# Calculated density and volume per atom for crystals that contain silicon

The density and volume per atom of 15 crystals that contain silicon, calculated at the PBE level with the unnamed code, are listed in the table. The mean atomic mass is not a calculated result but follows directly from the chemical formula.

| crystal | mean atomic mass (u) | density (g/cm³) | volume per atom (Å³) |
|---|---|---|---|
| Si4C3 (P3m1) | 21.20 | 3.07 | 11.4 |
| Si4C (I4/mmm) | 24.87 | 3.32 | 12.4 |
| SiC4 (C2/m) | 15.23 | 1.91 | 13.2 |
| Si2C (I4/mmm) | 22.73 | 2.65 | 14.3 |
| MoSi7 (C2) | 36.57 | 3.91 | 15.5 |
| Zr3TiSi8 (Amm2) | 45.52 | 4.66 | 16.2 |
| ZrSi2 (P6/mmm) | 49.13 | 4.87 | 16.8 |
| SiGe2 (P6/mmm) | 57.78 | 5.35 | 17.9 |
| PtSiGe3 (P3_121) | 88.21 | 7.80 | 18.8 |
| Si2Se (P-6m2) | 45.05 | 3.79 | 19.7 |
| Si4Se (P-6m2) | 38.26 | 2.99 | 21.2 |
| CaSi2S2 (P4_2/nmc) | 32.07 | 2.16 | 24.6 |
| Si3Sb2 (R-3c) | 65.55 | 4.25 | 25.6 |
| Y2SiClF (P3m1) | 52.07 | 3.19 | 27.1 |
| PtSiPb3 (cubic perovskite) | 168.95 | 8.97 | 31.3 |

Crystals with a higher mean atomic mass tend to show a higher density as well. An exception is provided by Si4Se and Si4C: Si4Se has the higher mean atomic mass (38.26 u against 24.87 u), yet its density is lower (2.99 g/cm³ against 3.32 g/cm³).

Although the atoms of Si4Se are heavier than those of Si4C, a lower density is obtained for Si4Se, because they take up more room (21.2 Å³ against 12.4 Å³ per atom). When the crystals are divided according to whether they contain carbon, mean densities of 2.74 g/cm³ (for the 4 that do) and 4.72 g/cm³ (for the others) are obtained. The upper end of the density range is occupied by PtSiPb3 (8.97 g/cm³) and the lower end by SiC4 (1.91 g/cm³).